In the table that follows, each of 11 films with (11-20) faces is listed with its electron affinity, ionisation energy and minimum direct gap, as calculated in GPAW with LDA. We start from structures that had already been relaxed with r2SCAN.

```
crystal,crystal structure,film,electron affinity (eV),ionisation energy (eV),minimum direct gap (eV)
BeCdHgSe3(11-20),P3m1,6.1 Å,4.488,5.90,1.41
Si2Ge(11-20),P3m1,"5.8 Å, H-capped",3.241,4.75,1.51
GaInAs2(11-20),P3m1,4.1 Å,3.965,5.64,1.69
AlGeP(11-20),P3m1,7.8 Å,4.635,5.18,0.62
MgO(11-20),wurtzite,9.9 Å,2.939,6.00,3.06
GaAlAs2(11-20),P3m1,4.0 Å,3.773,5.65,1.99
MgZnO2(11-20),P-6m2,7.0 Å,3.884,5.21,2.34
GeSnSeS(11-20),R3m,4.0 Å,3.945,5.02,1.51
GaBN2(11-20),P3m1,5.7 Å,3.572,5.47,1.90
AlBN2(11-20),P3m1,10.0 Å,2.660,5.34,2.73
MgZnTe2(11-20),R3m,6.6 Å,3.711,5.68,2.01
```

Broadly speaking, the crystals with a larger electron affinity are those with a smaller minimum direct gap, though the link is a tendency rather than a rule. MgZnO2(11-20) and Si2Ge(11-20) go against this tendency. MgZnO2(11-20) has the larger electron affinity (3.884 eV against 3.241 eV), yet its minimum direct gap is larger: 2.34 eV against 1.51 eV. For the 3 crystals that contain germanium, the minimum direct gap averages 1.21 eV, whereas the remaining crystals have a mean of 2.14 eV.